This table covers 6 molybdenum vacancies. It shows maximum atomic spin moment and density of states near the Fermi level. Each value is a PBE result from VASP.

| crystal | crystal structure | defect | max. spin moment of an atom (μB) | DOS within 0.4 eV of the Fermi level (states/eV per atom) |
|---|---|---|---|---|
| MoO2 | P4_2/mnm | Mo vacancy, cell of 23 atoms | 1.617 | 0.49 |
| MoSnO4 | Cmmm | Mo vacancy, cell of 23 atoms | 1.415 | 0.17 |
| IrMo3O8 | R-3 | Mo vacancy, cell of 23 atoms | 1.008 | 0.42 |
| TaCo6Mo | P4/mmm | Mo vacancy, cell of 31 atoms | 0.993 | 1.04 |
| Cs2MoCl6 | Fm-3m | Mo vacancy, cell of 35 atoms | 0.758 | 0.76 |
| CrAlMo | I4mm | Mo vacancy, cell of 26 atoms | 0.002 | 0.81 |

Of all the crystals here, the Mo vacancy in MoO2 has the largest maximum atomic spin moment. Its value is 1.617 μB. The smallest maximum atomic spin moment is that of the Mo vacancy in CrAlMo, 0.002 μB. As a rule, a higher density of states near the Fermi level goes with a smaller maximum atomic spin moment. Some crystals may not follow it. The Mo vacancy in MoO2 goes against this. Its density of states near the Fermi level is higher than that of the Mo vacancy in MoSnO4, 0.49 states/eV per atom against 0.17 states/eV per atom. Yet its maximum atomic spin moment is larger: 1.617 μB against 1.415 μB. Split the table in two. The 3 crystals that contain oxygen average 1.347 μB in maximum atomic spin moment, the others 0.584 μB.